Computed values for crystals of three elements: mean nearest-neighbour distance, longitudinal speed of sound and shear modulus

For 10 crystals of three elements, the mean nearest-neighbour distance, longitudinal speed of sound and shear modulus were calculated with PET-MAD-S 1.6 using UPET, and the results are collected in the following table.

| crystal | structure | mean nearest-neighbour distance (Å) | longitudinal speed of sound (km/s) | shear modulus (GPa) |
|---|---|---|---|---|
| Li2PbF6 | P321 | 2.001 | 3.64 | 20.00 |
| Cd4TeS3 | P3m1 | 2.577 | 3.82 | 15.55 |
| Na2BrF | P4/mmm | 2.716 | 4.15 | 16.27 |
| LaPd3Se4 | Pm-3n | 2.567 | 4.31 | 28.90 |
| Sc2CuAg | P4mm | 2.798 | 4.56 | 33.72 |
| Al3Cu4Ag3 | P3m1 | 2.627 | 4.66 | 42.65 |
| AlWS4 | C2/m | 2.312 | 4.83 | 43.64 |
| Hf5TiSi4 | P4/m | 2.590 | 5.05 | 94.50 |
| Sr4H7F | P-43m | 2.518 | 5.08 | 31.97 |
| Ru3WO8 | P2/m | 1.931 | 6.53 | 86.77 |

The values of mean nearest-neighbour distance span the interval between Ru3WO8, at 1.931 Å, and Sc2CuAg, at 2.798 Å. Sorting the crystals by longitudinal speed of sound reveals no consistent pattern in their mean nearest-neighbour distance.